### Hafnium-doped crystals: substitution energy and distance to the site's neighbours

For 15 hafnium-doped crystals, the substitution energy and distance to the site's neighbours given below were calculated at the PET-OMat-S level using UPET.

| crystal | crystal structure | defect | substitution energy (eV) | mean distance to neighbours (Å) |
|---|---|---|---|---|
| TiTaW2Mo4 | R-3m | Hf-doped, cell of 32 atoms | 0.352 | 2.7881 |
| ScN | rock salt | Hf-doped, cell of 32 atoms | -0.634 | 2.2249 |
| Ti | fcc | Hf-doped, cell of 27 atoms | 0.229 | 2.9507 |
| Ta3Au | Pm-3n | Hf-doped, cell of 32 atoms | -0.221 | 3.0679 |
| Ba2TaBiO6 | R-3 | Hf-doped, cell of 40 atoms | -6.006 | 2.1571 |
| IrO2 | rutile | Hf-doped, cell of 24 atoms | -7.379 | 2.0582 |
| Zr5TiN6 | Pmmm | Hf-doped, cell of 24 atoms | -0.103 | 2.2344 |
| TiNbSi2 | Immm | Hf-doped, cell of 32 atoms | -0.030 | 2.8701 |
| CrH2 | fluorite | Hf-doped, cell of 24 atoms | -1.492 | 2.0088 |
| Ta2NbN3 | P-62c | Hf-doped, cell of 36 atoms | -1.191 | 2.2256 |
| ZrOs2 | P6_3/mmc | Hf-doped, cell of 36 atoms | -0.020 | 3.0985 |
| Zr2Ta5C7 | C2/m | Hf-doped, cell of 28 atoms | -0.924 | 2.2994 |
| Ti6TaVC4 | Cm | Hf-doped, cell of 24 atoms | 0.160 | 2.2236 |
| LuNiSb | half-Heusler | Hf-doped, cell of 24 atoms | 0.697 | 2.6145 |
| ThAu | Cmcm | Hf-doped, cell of 24 atoms | 0.712 | 2.9949 |

As a rule, though not without exception, the crystals with a larger distance to the site's neighbours also show a higher substitution energy. Hf-doped Ta3Au and Hf-doped LuNiSb run against this tendency. The distance to the site's neighbours of Hf-doped Ta3Au is larger (3.0679 Å against 2.6145 Å), yet its substitution energy is lower (-0.221 eV against 0.697 eV). The comparison of Hf-doped Zr2Ta5C7 with Hf-doped Ti6TaVC4 yields a further exception. Of the two, Hf-doped Zr2Ta5C7 has the larger distance to the site's neighbours, 2.2994 Å as opposed to 2.2236 Å. Its substitution energy, however, is lower: -0.924 eV for Hf-doped Zr2Ta5C7 against 0.160 eV for Hf-doped Ti6TaVC4.

Defect energies are stated for neutral defects, with atoms exchanged with the pure elements.